We run SIESTA 5.4.2 with vdW-DF-C09 on 12 crystals that contain antimony and report their calculated volume per atom and Fermi velocity in the table.

| crystal | volume per atom (Å³) | mean Fermi velocity (×10⁵ m/s) |
|---|---|---|
| CdSnSb2 (P3m1) | 35.0 | 3.3 |
| SiPbSb2 (R3m) | 34.7 | 5.2 |
| SnSb (rock salt) | 29.0 | 13.7 |
| InSb (P4/mmm) | 28.9 | 10.9 |
| InSb (R-3m) | 28.2 | 9.7 |
| GaSb (rock salt) | 24.1 | 11.5 |
| AlSbAsP (R3m) | 23.9 | 8.8 |
| InBSbAs (R3m) | 21.4 | 9.0 |
| PdSb (NiAs type) | 20.7 | 7.9 |
| BSbAsP (R3m) | 18.6 | 12.6 |
| BSbP2 (P3m1) | 17.9 | 11.8 |
| BSbN2 (R3m) | 10.9 | 5.0 |

In this table, the volume per atom and the Fermi velocity show no clear relation. The table places SnSb at the top in Fermi velocity, with 13.7 ×10⁵ m/s, and CdSnSb2 at the bottom, with 3.3 ×10⁵ m/s.